### Crystals that contain oxygen: band gaps

I used CP2K with PBE to calculate the band gaps of 8 crystals that contain oxygen, and the table lists the results. The structures used here had previously been relaxed with PBEsol. The mean atomic mass in the table is not a result of the calculations but follows from the chemical formula.

```
crystal    structure  band gap (eV)  mean atomic mass (u)
SrCaSn2O6       Amm2            1.4                    46
La3LuO6         P3m1            3.9                    69
NbMnO4          Cmmm            0.0                    35
CdCoO2         P-4m2            0.0                    51
In2SnO5         Pnma            1.1                    54
ScAl3O6          R-3            4.9                    22
LaAlFe2O6         R3            0.8                    37
LiInO         P4/mmm            0.0                    46
```

No clear trend links the band gaps in the table to the mean atomic masses.